Mean nearest-neighbour distance, formation energy and density across crystals that contain hafnium

Listed are 16 crystals that contain hafnium with their mean nearest-neighbour distance, formation energy and density, as calculated with MACE-MPA-0 in MACE. Unlike the other columns, the mean atomic mass comes from the formula alone.

```json
[
  {"crystal": "HfSn", "structure": "R-3m", "mean nearest-neighbour distance (Å)": 3.098, "mean atomic mass (u)": 149, "formation energy (eV/atom)": -0.21, "density (g/cm³)": 10.955},
  {"crystal": "LaHfCoAu", "structure": "Amm2", "mean nearest-neighbour distance (Å)": 2.613, "mean atomic mass (u)": 143, "formation energy (eV/atom)": -0.29, "density (g/cm³)": 11.280},
  {"crystal": "ZrHf3PC3", "structure": "Pmmm", "mean nearest-neighbour distance (Å)": 2.341, "mean atomic mass (u)": 87, "formation energy (eV/atom)": -0.94, "density (g/cm³)": 10.319},
  {"crystal": "ZrHf3C3N", "structure": "Pmmm", "mean nearest-neighbour distance (Å)": 2.306, "mean atomic mass (u)": 85, "formation energy (eV/atom)": -1.23, "density (g/cm³)": 11.313},
  {"crystal": "SrHf3O6", "structure": "P4/mmm", "mean nearest-neighbour distance (Å)": 2.221, "mean atomic mass (u)": 72, "formation energy (eV/atom)": -2.90, "density (g/cm³)": 8.568},
  {"crystal": "HfCdO3", "structure": "R32", "mean nearest-neighbour distance (Å)": 2.126, "mean atomic mass (u)": 68, "formation energy (eV/atom)": -2.65, "density (g/cm³)": 8.318},
  {"crystal": "LiHf2BiO6", "structure": "R3", "mean nearest-neighbour distance (Å)": 2.097, "mean atomic mass (u)": 67, "formation energy (eV/atom)": -2.85, "density (g/cm³)": 8.280},
  {"crystal": "Hf3GeO8", "structure": "R3m", "mean nearest-neighbour distance (Å)": 1.864, "mean atomic mass (u)": 61, "formation energy (eV/atom)": -3.02, "density (g/cm³)": 3.630},
  {"crystal": "HfSnO4", "structure": "I4_1/amd", "mean nearest-neighbour distance (Å)": 1.985, "mean atomic mass (u)": 60, "formation energy (eV/atom)": -2.50, "density (g/cm³)": 7.464},
  {"crystal": "HfSiC2", "structure": "R3m", "mean nearest-neighbour distance (Å)": 1.983, "mean atomic mass (u)": 58, "formation energy (eV/atom)": 0.08, "density (g/cm³)": 7.117},
  {"crystal": "Zr3HfO8", "structure": "Immm", "mean nearest-neighbour distance (Å)": 2.110, "mean atomic mass (u)": 48, "formation energy (eV/atom)": -3.54, "density (g/cm³)": 6.090},
  {"crystal": "Sr3ZrHfTiO9", "structure": "Amm2", "mean nearest-neighbour distance (Å)": 2.145, "mean atomic mass (u)": 48, "formation energy (eV/atom)": -3.38, "density (g/cm³)": 5.816},
  {"crystal": "HfSiO4", "structure": "Pmma", "mean nearest-neighbour distance (Å)": 1.733, "mean atomic mass (u)": 45, "formation energy (eV/atom)": -3.15, "density (g/cm³)": 3.230},
  {"crystal": "Ca2HfTiO6", "structure": "P4/mmm", "mean nearest-neighbour distance (Å)": 2.122, "mean atomic mass (u)": 40, "formation energy (eV/atom)": -3.30, "density (g/cm³)": 5.199},
  {"crystal": "ZrHfTiSiO8", "structure": "Pmm2", "mean nearest-neighbour distance (Å)": 1.850, "mean atomic mass (u)": 39, "formation energy (eV/atom)": -3.19, "density (g/cm³)": 3.649},
  {"crystal": "HfTi3O8", "structure": "C2/m", "mean nearest-neighbour distance (Å)": 1.975, "mean atomic mass (u)": 38, "formation energy (eV/atom)": -3.30, "density (g/cm³)": 5.579}
]
```

Of the crystals listed, HfSiC2 has the highest formation energy (0.08 eV/atom) and Zr3HfO8 the lowest formation energy (-3.54 eV/atom). The mean atomic mass and the formation energy largely follow each other: a higher mean atomic mass usually comes with a higher formation energy. An exception: the mean atomic mass of SrHf3O6 is higher than that of HfSiC2 (72 u against 58 u), whereas its formation energy is lower (-2.90 eV/atom against 0.08 eV/atom). Separating the 11 crystals that contain oxygen gives a mean formation energy of -3.07 eV/atom for them and -0.52 eV/atom for the rest.